**Results for crystals of four elements: mean nearest-neighbour distance and formation energy**

For 11 crystals of four elements, the mean nearest-neighbour distance and formation energy were calculated with PBE using Quantum ESPRESSO, and the table gives the results.

| crystal | structure | mean nearest-neighbour distance (Å) | formation energy (eV/atom) |
|---|---|---|---|
| GeBi2Te2S2 | R-3m | 2.91 | −0.0126 |
| Hg4SnTeSe4 | R3m | 2.88 | −0.1192 |
| ZrHfHg2Si2 | P-3m1 | 2.80 | 0.0321 |
| Cd5HgTe4Se2 | P3m1 | 2.78 | −0.4351 |
| Na2PbPN | P4/mmm | 2.50 | 0.3215 |
| Lu4TiSe4O4 | C2/m | 2.30 | −2.6720 |
| Ta2NbV2C5 | Immm | 2.17 | −0.5473 |
| Sr2CaMoO6 | Fm-3m | 2.16 | −2.6327 |
| HfTi2NbO8 | Pmmm | 2.01 | −2.9800 |
| Al3Cu3N2F6 | P-4m2 | 1.96 | −1.6223 |
| LiMnPO4 | Fdd2 | 1.71 | −2.0752 |

At 2.91 Å, the mean nearest-neighbour distance of GeBi2Te2S2 is the largest in the set, and at 1.71 Å, that of LiMnPO4 is the smallest. Where the mean nearest-neighbour distance is larger, the formation energy is usually higher too.

Hg4SnTeSe4 and Na2PbPN run against this tendency: Hg4SnTeSe4 has the larger mean nearest-neighbour distance (2.88 Å against 2.50 Å), yet its formation energy is lower, −0.1192 eV/atom against 0.3215 eV/atom. Another case runs against the trend. Lu4TiSe4O4 has a larger mean nearest-neighbour distance than Al3Cu3N2F6, 2.30 Å against 1.96 Å, but its formation energy of −2.6720 eV/atom is lower than the −1.6223 eV/atom of Al3Cu3N2F6.